### Calculated values of defect formation energy and maximum shift of a host atom for point defects in crystals that contain carbon

The table collects the calculated defect formation energy and maximum shift of a host atom of 13 point defects in crystals that contain carbon, obtained with MACE-MPA-0 as implemented in MACE.

\begin{tabular}{lrrrr}
\hline
crystal & crystal structure & defect & defect formation energy (eV) & max. shift of a host atom (Å) \\
\hline
HfTa2C3 & P-3m1 & Hf vacancy, cell of 23 atoms & 5.9 & 0.06 \\
Nb10Si6C & P-31m & Nb interstitial, cell of 35 atoms & 4.3 & 0.31 \\
ZrHfCN & Pmn2\_1 & C interstitial, cell of 33 atoms & 4.1 & 0.27 \\
TaNbC2 & P-6m2 & Ta vacancy, cell of 35 atoms & 4.1 & 0.24 \\
Ti2W3CN4 & P3m1 & W-on-Ti antisite (site 1 of 2), cell of 40 atoms & 2.3 & 0.02 \\
TaSiC2 & P3m1 & C interstitial, cell of 37 atoms & 1.7 & 0.31 \\
ZrNbCN & P4/mmm & O interstitial, cell of 33 atoms & 0.6 & 0.27 \\
TaNbSi2C4 & P3m1 & Nb-on-Si antisite (site 1 of 2), cell of 32 atoms & 0.6 & 0.24 \\
HfSiC2 & P3m1 & Si-on-Hf antisite (site 2 of 3), cell of 36 atoms & 0.5 & 0.42 \\
Zr2CN & R-3m & O interstitial, cell of 29 atoms & 0.1 & 0.29 \\
LaC2 & I4/mmm & H interstitial, cell of 25 atoms & 0.1 & 0.08 \\
In2CS & P3m1 & S-on-In antisite (4-fold site), cell of 36 atoms & -0.2 & 0.44 \\
Y8C3N & R-3m & N-on-C antisite, cell of 24 atoms & -2.4 & 0.03 \\
\hline
\end{tabular}

Values of the maximum shift of a host atom range from 0.02 Å for the W-on-Ti antisite in Ti2W3CN4 to 0.44 Å for the S-on-In antisite in In2CS. The defect formation energy and the maximum shift of a host atom do not appear to be related in any systematic way here. Averaged over the 4 crystals that contain silicon, the maximum shift of a host atom is 0.32 Å. For the other crystals, the average is 0.19 Å. All defects considered are neutral. Their energies are given for atoms exchanged with the pure elements.